For 6 films with (001) faces that contain germanium, the ionisation energy and minimum direct gap were calculated with LDA in CP2K 2026.2, and the results are collected in the table. The calculations start from structures that had already been relaxed with PBEsol.

\begin{tabular}{lrrrr}
\hline
crystal & crystal structure & film & ionisation energy (eV) & minimum direct gap (eV) \\
\hline
SiGe(001) & C2/m & 20.1 Å, H-capped & 4.297 & 0.975 \\
PbGeO3(001) & C2/m & 13.4 Å & 5.720 & 1.281 \\
Ge(001) & P4\_32\_12 & 7.0 Å, H-capped & 4.846 & 1.620 \\
TiGe2O6(001) & C2 & 5.8 Å & 7.580 & 2.282 \\
SiGeO4(001) & P2\_1 & 14.0 Å & 8.199 & 2.581 \\
SiGeN2O(001) & P2\_1 & 19.2 Å & 6.840 & 3.075 \\
\hline
\end{tabular}

Among these crystals, the ionisation energy is highest for SiGeO4(001) and lowest for SiGe(001), at 8.199 eV and 4.297 eV respectively. On the whole, the minimum direct gap and the ionisation energy rise together: where the minimum direct gap is larger, the ionisation energy is mostly higher too. Ge(001) and PbGeO3(001) go against this tendency. The minimum direct gap of Ge(001) is larger (1.620 eV against 1.281 eV), while its ionisation energy is lower: 4.846 eV against 5.720 eV.